# Computed density of states near the Fermi level and Fermi velocity for crystals of space group R3m

This table gives calculated density of states near the Fermi level and Fermi velocity for 9 crystals of space group R3m. The calculations used rSCAN and were run in VASP 6.6.1. All structures had been relaxed with PBE before these calculations. The mean atomic mass is not a calculated result. It follows from the formula.

| crystal | DOS within 0.2 eV of the Fermi level (states/eV per atom) | mean Fermi velocity (×10⁵ m/s) | mean atomic mass (u) |
|---|---|---|---|
| TaWSiC | 0.702 | 4.311 | 101.22 |
| ZrNbSiC | 0.688 | 3.500 | 56.06 |
| HfNbSiC | 0.682 | 3.530 | 77.87 |
| TiNbSiC | 0.585 | 4.295 | 45.22 |
| HgGeBiAs | 0.540 | 3.555 | 139.28 |
| In2Pd | 0.396 | 8.054 | 112.02 |
| HfTiCN | 0.297 | 6.693 | 63.09 |
| InBSb2 | 0.184 | 4.513 | 92.29 |
| GeSn2C | 0.166 | 4.553 | 80.52 |

Crystals with a higher density of states near the Fermi level tend to have a lower Fermi velocity. TaWSiC and HfNbSiC are an exception. TaWSiC has a higher density of states near the Fermi level than HfNbSiC (0.702 states/eV per atom and 0.682 states/eV per atom), but a higher Fermi velocity (4.311 ×10⁵ m/s and 3.530 ×10⁵ m/s). In the table, 4 crystals contain silicon. Their mean Fermi velocity is 3.909 ×10⁵ m/s, compared with 5.474 ×10⁵ m/s for the rest.